### Crystals of four elements compared by formation energy, density, volume per atom and minimum direct gap

SIESTA 5.4.2 calculations with PBEsol+D3 gave the formation energy, density, volume per atom and minimum direct gap of the 12 crystals of four elements in the table.

```
crystal	structure	formation energy (eV/atom)	density (g/cm³)	volume per atom (Å³)	minimum direct gap (eV)
K2Li2I2O	I4/mmm	-1.637	3.14	27.3	2.848
Al6SbAs2P3	Cm	-0.427	3.24	22.5	0.746
Rb2KAlF6	Fm-3m	-3.362	3.66	15.9	6.738
Na3CaLuSe4	P-43m	-1.244	3.87	28.6	2.793
BaNa3LuSe4	P-43m	-1.221	4.09	31.5	2.666
MgZn3Se2S2	P3m1	-0.898	4.35	21.1	1.797
Mg3Zn2CdO6	Cm	-2.048	4.56	12.5	1.536
AlIn4SbP4	Cm	-0.206	4.70	25.9	0.327
AlGa4As4P	Cm	-0.362	4.75	22.3	1.081
Li2Ag2I2O	I4/mmm	-0.991	5.82	20.4	2.071
GaCuTeSe	I2_12_12_1	-0.249	5.86	24.1	0.309
KLaSn2O6	P4/mmm	-2.346	6.26	13.6	1.519
```

The minimum direct gap ranges from 0.309 eV for GaCuTeSe to 6.738 eV for Rb2KAlF6. On the whole, the minimum direct gap is smaller for crystals whose formation energy is higher.

An exception: BaNa3LuSe4 has a higher formation energy than KLaSn2O6 (-1.221 eV/atom against -2.346 eV/atom), yet its minimum direct gap is larger (2.666 eV against 1.519 eV). Averaged over the 3 crystals that contain potassium, the minimum direct gap is 3.702 eV, against 1.481 eV for the rest.

Some of these crystals exist only on paper, and calculations of this kind do not show which of them can be made.